Below are the effective hole mass, effective electron mass and minimum direct gap of 7 crystals of three elements. These were computed, not measured. We used PBEsol as run in VASP 6.6.1. The geometries came from an earlier relaxation with PBE.

| crystal | structure | hole mass (mₑ) | electron mass (mₑ) | minimum direct gap (eV) |
|---|---|---|---|---|
| Hf2SiN4 | Cc | 2.070 | 1.5 | 2.380 |
| Sc3Al2N5 | Immm | 0.389 | 0.3 | 0.989 |
| BaLi4N2 | I4_1/amd | 2.063 | 0.3 | 0.970 |
| Ag2SiO3 | Cmcm | 1.135 | 0.6 | 0.966 |
| TiSiO4 | Cmmm | 1.905 | 0.8 | 1.009 |
| TaTlO4 | Cmc2_1 | 3.625 | 0.4 | 0.986 |
| Sc4In3N7 | C2/m | 0.467 | 0.9 | 1.648 |

The minimum direct gap was largest for Hf2SiN4 (2.380 eV) and smallest for Ag2SiO3 (0.966 eV). Minimum direct gap and effective electron mass tended to rise together. A larger minimum direct gap usually came with a larger effective electron mass.

The tendency failed for Sc3Al2N5 and Ag2SiO3. Sc3Al2N5 had a larger minimum direct gap (0.989 eV against 0.966 eV). But its effective electron mass of 0.3 mₑ was smaller than the 0.6 mₑ of Ag2SiO3. The 3 crystals that contain oxygen had a mean minimum direct gap of 0.987 eV. The others averaged 1.497 eV.